Here we collect the band gaps of 7 crystals that contain selenium. The values come from calculations with HSE03, run in VASP 6.6.1. The crystal structures had been relaxed with HSE06 before these calculations. The column for mean atomic mass does not come from the calculations. It is taken from the formula.

```
crystal      structure  mean atomic mass (u)  band gap (eV)
Mg3ZnSe2S2        Cmm2                 45.04           3.24
Mg3ZnSe2S2          Pm                 45.04           3.14
Mg3ZnSe4         P-43m                 56.77           3.00
AlAgSe2          I-42d                 73.20           2.12
ScCuSe2           R-3m                 66.61           1.79
InAgTeSe    I2_12_12_1                107.32           0.80
InAgTeSe            Pc                107.32           0.48
```

The band gap ranges from 0.48 eV for InAgTeSe (Pc) to 3.24 eV for Mg3ZnSe2S2 (Cmm2). The band gap and the mean atomic mass tend to move in opposite directions. A larger band gap usually goes with a lower mean atomic mass. AlAgSe2 and ScCuSe2 break the pattern. The band gap is 2.12 eV for AlAgSe2 and 1.79 eV for ScCuSe2. The mean atomic mass is 73.20 u for AlAgSe2 and 66.61 u for ScCuSe2, so that of AlAgSe2 is higher. We can split the table in two. The 3 crystals that contain zinc average 3.13 eV in band gap. The others average 1.30 eV.